### Calculated change in volume per atom, distance to the site's neighbours and maximum gap near the Fermi level of point defects in crystals that contain tin

We compute the change in volume per atom, distance to the site's neighbours and maximum gap near the Fermi level of 15 point defects in crystals that contain tin with r2SCAN, using the unnamed code, and collect the results in the table below.

| crystal | crystal structure | defect | change in volume (%) | mean distance to neighbours (Å) | max. gap near the Fermi level (eV) |
|---|---|---|---|---|---|
| Al2Ga2SnO8 | C2/m | 4.17% Cl | 4.80 | 2.4241 | 3.25 |
| Sr2SnO4 | Cmce | Pb-doped, cell of 28 atoms | 2.22 | 2.1454 | 2.97 |
| Cu2ZnSnSe4 | I-42m | Ga-doped, cell of 40 atoms | 2.02 | 2.4475 | 0.34 |
| MgGeSnO5 | Amm2 | F-doped, cell of 48 atoms | 1.72 | 2.1711 | 2.44 |
| SiGeSn2O8 | Cmm2 | Sb-doped, cell of 48 atoms | 0.98 | 2.0412 | 1.89 |
| AlAgSnTe4 | I-4 | Si-doped, cell of 35 atoms | 0.74 | 2.5396 | 0.81 |
| ThPdSn | half-Heusler | La-doped, cell of 24 atoms | 0.43 | 3.0117 | 0.42 |
| Cu2ZnSnS4 | I-42m | 20% Hf | -0.10 | 2.4112 | 0.60 |
| MgSnAsP | I2_12_12_1 | S-doped, cell of 32 atoms | -0.22 | 2.5906 | 1.02 |
| CdAg2SnSe2S2 | Fmm2 | 25% Zn | -0.63 | 2.4282 | 0.74 |
| SnPb3Se4 | Pmn2_1 | Ge-doped, cell of 32 atoms | -0.66 | 3.0330 | 0.27 |
| MoSiSn | P3_212 | Al-doped, cell of 27 atoms | -1.37 | 2.6993 | 0.25 |
| SnPbSeS | R3m | In-doped, cell of 28 atoms | -2.09 | 2.9607 | 0.27 |
| Si13Sn | R3 | B-doped, cell of 28 atoms | -3.06 | 2.1218 | 0.57 |
| SnO2 | Pbcn | 25% Mn | -5.99 | 1.9204 | 1.93 |

The maximum gap near the Fermi level and the distance to the site's neighbours run in opposite directions: where the maximum gap near the Fermi level is larger, the distance to the site's neighbours is usually smaller. Compared with Sb-doped SiGeSn2O8, Al2Ga2SnO8 with 4.17% Cl has a larger maximum gap near the Fermi level (3.25 eV against 1.89 eV), yet a larger distance to the site's neighbours (2.4241 Å against 2.0412 Å), contrary to the trend. The table spans distance to the site's neighbours values between 1.9204 Å, for SnO2 with 25% Mn, and 3.0330 Å, for Ge-doped SnPb3Se4.